**Substitution energy, change in volume per atom and distance to the site's neighbours across germanium-doped crystals**

The substitution energy, change in volume per atom and distance to the site's neighbours below were calculated for 9 germanium-doped crystals with LDA, using VASP.

| crystal | crystal structure | defect | substitution energy (eV) | change in volume (%) | mean distance to neighbours (Å) |
|---|---|---|---|---|---|
| GaAlN2 | P-4m2 | Ge-doped, cell of 32 atoms | 7.2 | 5.32 | 2.2577 |
| SiC | wurtzite | Ge-doped, cell of 36 atoms | 4.0 | 4.45 | 2.1734 |
| Ag2SiTeO6 | R3 | Ge-doped, cell of 40 atoms | 3.0 | 1.07 | 1.9018 |
| B2PN | R3m | Ge-doped, cell of 28 atoms | 2.5 | 0.64 | 1.9465 |
| MgHfP2 | R-3m | Ge-doped, cell of 28 atoms | 1.8 | 0.76 | 2.6676 |
| AlIn2Sb2As | Imm2 | Ge-doped, cell of 30 atoms | 1.2 | 0.62 | 2.6389 |
| InAlSb2 | R3m | Ge-doped, cell of 28 atoms | 1.1 | 0.76 | 2.7343 |
| In | I4/mmm | Ge-doped, cell of 27 atoms | 0.4 | −1.23 | 3.2041 |
| V3Bi3N8 | Pm | Ge-doped, cell of 28 atoms | −1.4 | −5.57 | 1.8672 |

Change in volume per atom and substitution energy mostly rise together: a larger change in volume per atom usually means a higher substitution energy. Not all crystals follow this. Ge-doped InAlSb2 has a larger change in volume per atom than Ge-doped B2PN (0.76 % against 0.64 %) but a lower substitution energy (1.1 eV against 2.5 eV). Ge-doped GaAlN2 tops the table in change in volume per atom with 5.32 %, while Ge-doped V3Bi3N8 is at the bottom with −5.57 %.